### Calculated effective electron mass and volume per atom for crystals that contain nitrogen

We report the effective electron mass and volume per atom of 17 crystals that contain nitrogen. All values were computed with WC in GPAW 26.7.0.

| crystal | electron mass (mₑ) | volume per atom (Å³) |
|---|---|---|
| NaGeNO (R3m) | 0.27 | 17.66 |
| Al3P2N (I-4m2) | 0.23 | 16.49 |
| NaN3 (R-3m) | 1.48 | 14.61 |
| NaCNO (R3m) | 0.66 | 14.41 |
| ScAlGa2N4 (P3m1) | 0.24 | 12.06 |
| Cu2CN2 (I4/mmm) | 0.69 | 12.01 |
| YGaN2 (R-3m) | 0.40 | 11.83 |
| YScGaN3 (P3m1) | 0.35 | 11.60 |
| YAlN2 (R-3m) | 0.31 | 11.29 |
| Al2InSi3C3N3 (P31m) | 0.35 | 11.10 |
| InBN2 (P3m1) | 0.18 | 10.37 |
| GaBN2 (R3m) | 0.44 | 8.83 |
| TiSi5N8 (F-43m) | 1.43 | 8.81 |
| AlBN2 (P3m1) | 0.49 | 8.25 |
| Si5CN8 (F-43m) | 0.46 | 7.80 |
| AlB2N3 (Imm2) | 0.40 | 7.25 |
| BN (zinc blende) | 0.38 | 5.86 |

In this set, the volume per atom does not follow the effective electron mass in any clear way. The effective electron mass reaches its maximum of 1.48 mₑ for NaN3. Its minimum, 0.18 mₑ, belongs to InBN2. Averaged over the 3 crystals that contain sodium, the effective electron mass is 0.80 mₑ. The other crystals give a mean of 0.45 mₑ.

Such calculations leave open whether each of these crystals can be made. Some are so far known only on paper.